Calculated values of volume per atom and density are reported here for 20 crystals that contain silicon. They were obtained with MACE at the MACE-MPA-0 level. The mean atomic mass requires no calculation, being determined by the composition of each crystal.

| crystal | structure | mean atomic mass (u) | volume per atom (Å³) | density (g/cm³) |
|---|---|---|---|---|
| Si7C | P3m1 | 26.08 | 17.99 | 2.4 |
| Si3TeO8 | C2 | 28.32 | 16.44 | 2.9 |
| TiSiC2 | Cm | 24.99 | 11.74 | 3.5 |
| Si3GeSn | R3m | 55.12 | 23.76 | 3.9 |
| SiSn | P3m1 | 73.40 | 27.34 | 4.5 |
| Si3GeO8 | Cmmm | 23.74 | 8.49 | 4.6 |
| MgZnSiGeO6 | R3 | 28.64 | 9.67 | 4.9 |
| TiNiSi | half-Heusler | 44.88 | 14.44 | 5.2 |
| Co4CuSi7 | P-43m | 41.32 | 12.98 | 5.3 |
| NbMo2Si6 | C222 | 50.37 | 13.85 | 6.0 |
| Co2PtRu2Si10 | R3m | 53.06 | 14.52 | 6.1 |
| ZrNi3Si3Ge | Pm | 53.02 | 14.27 | 6.2 |
| MoSiAs | P4/nmm | 66.32 | 15.46 | 7.1 |
| HfSiC2 | P3m1 | 57.65 | 13.21 | 7.2 |
| Mo3SiGe5 | C2 | 75.45 | 15.09 | 8.3 |
| ZrHf3Si4 | Pmm2 | 92.38 | 17.89 | 8.6 |
| TaMoSi2Ge2 | I4_1md | 79.72 | 14.76 | 9.0 |
| CdCoIrSi | P4mm | 97.91 | 14.05 | 11.6 |
| PtSi | Pnma | 111.58 | 15.18 | 12.2 |
| AlW6SiC4 | P-6m2 | 100.51 | 12.00 | 13.9 |

There is a broad tendency for the density to increase with the mean atomic mass: entries with a higher mean atomic mass mostly show a higher density. A comparison of Si3GeSn and Co4CuSi7 runs against this tendency. Si3GeSn has the higher mean atomic mass of the two (55.12 u against 41.32 u), while its density (3.9 g/cm³) is lower than that of Co4CuSi7 (5.3 g/cm³). Because density equals the mean atomic mass divided by the volume per atom, the larger volume per atom of Si3GeSn (23.76 Å³, compared with 12.98 Å³ for Co4CuSi7) makes it the less dense of the two, even though its atoms are heavier. The mean density is 4.1 g/cm³ for the 3 crystals that contain oxygen and 7.1 g/cm³ for those that do not. The values of density span the interval between 2.4 g/cm³, for Si7C, and 13.9 g/cm³, for AlW6SiC4.